In this table you will find 14 crystals of space group R-3m. I computed their formation energy, density and Fermi velocity with PBEsol, running VASP 6.6.1.

| crystal | formation energy (eV/atom) | density (g/cm³) | mean Fermi velocity (×10⁵ m/s) |
|---|---|---|---|
| LiMg | -0.034 | 1.2 | 8.681 |
| Al2PN | -0.531 | 3.5 | 8.193 |
| B2PN | 0.837 | 3.6 | 10.078 |
| CdSiN2 | 0.393 | 4.6 | 2.506 |
| NbVSi2 | -0.160 | 5.4 | 3.803 |
| NbAlO2 | -1.848 | 6.0 | 2.998 |
| YZr2 | 0.098 | 6.1 | 2.783 |
| ZrVC2 | -0.631 | 6.5 | 4.067 |
| YNbC2 | -0.511 | 6.6 | 5.117 |
| AlRu | -0.338 | 7.7 | 4.298 |
| ScHfC2 | -0.654 | 8.3 | 5.893 |
| CuAuBr2 | -0.018 | 8.6 | 3.244 |
| FeNi3 | -0.005 | 9.1 | 2.683 |
| Cu2AgPt | -0.021 | 13.0 | 9.002 |

Of the crystals in the table, B2PN has the highest formation energy (0.837 eV/atom) and NbAlO2 the lowest (-1.848 eV/atom). A plot of Fermi velocity against formation energy for these crystals would show no clear trend.